Calculated density and bulk modulus of crystals of space group Pm

Calculations with PET-OMat-S in UPET 0.3.1 provided the density and bulk modulus of 13 crystals of space group Pm, which are presented in the following table.

| crystal | density (g/cm³) | bulk modulus (GPa) |
|---|---|---|
| Ta3Ir4MoSi4 | 14.22 | 253 |
| ZrHfTiPdSi4 | 6.86 | 134 |
| CoIr | 16.14 | 210 |
| Ga5InSb3P3 | 4.89 | 54 |
| Ga6In6Sb2AsP9 | 4.67 | 58 |
| Pt2SiGe | 12.68 | 147 |
| ZrTi3Si3Ge | 5.08 | 138 |
| NiCu5Sn2 | 9.03 | 116 |
| ScNi6TeC2S | 6.26 | 66 |
| AlCoAgAs | 7.12 | 99 |
| ZrHf2NiSi4 | 7.89 | 127 |
| ZrTa3Si4 | 9.75 | 186 |
| Ni3PdSi2Sn2 | 7.64 | 118 |

Crystals with a higher density tend to have a higher bulk modulus as well, although the trend is not without exceptions. One departure from the trend concerns NiCu5Sn2 and ZrTi3Si3Ge. With 9.03 g/cm³ against 5.08 g/cm³, NiCu5Sn2 has the higher density, but its bulk modulus (116 GPa) is lower than that of ZrTi3Si3Ge (138 GPa).